**Calculated band gap, surface energy and mean nearest-neighbour distance of films that contain antimony**

The table below lists the band gap, surface energy and mean nearest-neighbour distance of 17 films that contain antimony, which I calculated with PBEsol in Quantum ESPRESSO 7.5.

```
crystal,crystal structure,film,band gap (eV),surface energy (J/m²),mean nearest-neighbour distance (Å)
Ge2Sb2Te5(010),Cm,9.0 Å,0.0,0.282,2.794
Sb4Te3Se3(110),P-1,14.0 Å,0.3,0.322,2.757
HgGeSb2(11-20),R3m,9.0 Å,0.0,0.327,2.655
Na2LiSbO4(11-20),P-6m2,9.0 Å,0.0,0.376,1.993
CuAuSb2(10-10),P-3m1,3.7 Å,0.0,0.411,2.623
GaSb(10-10),wurtzite,11.2 Å,0.4,0.469,2.616
In2SbAs(010),Cm,13.4 Å,0.5,0.479,2.675
Ca2SbCl(11-20),P3m1,9.2 Å,1.3,0.505,2.810
AuSb2(001),Pa-3,6.7 Å,0.0,0.553,2.711
AlGa4Sb5(11-20),R3m,6.5 Å,0.0,0.585,2.646
Mg4InSb(11-20),R-3m,9.5 Å,0.0,0.595,2.818
PdSb2(001),Pa-3,12.9 Å,0.0,0.720,2.621
Cr2SbTe(11-20),P-6m2,8.0 Å,0.0,0.941,2.666
CoSbS(100),Pmn2_1,5.4 Å,0.0,1.308,2.201
NbSb2(010),C2/m,5.4 Å,0.0,1.412,2.747
TiCrSb2(11-20),P-3m1,6.1 Å,0.0,1.431,2.682
Zr2GaSb(010),Amm2,5.8 Å,0.0,1.873,2.752
```

If we sort the table by mean nearest-neighbour distance, Na2LiSbO4(11-20) comes at one end with 1.993 Å and Mg4InSb(11-20) at the other with 2.818 Å. Here mean nearest-neighbour distance and band gap do not follow each other in any obvious way. I would single out Ca2SbCl(11-20) and Mg4InSb(11-20): close in mean nearest-neighbour distance (2.810 Å, 2.818 Å), clearly apart in band gap (1.3 eV, 0.0 eV).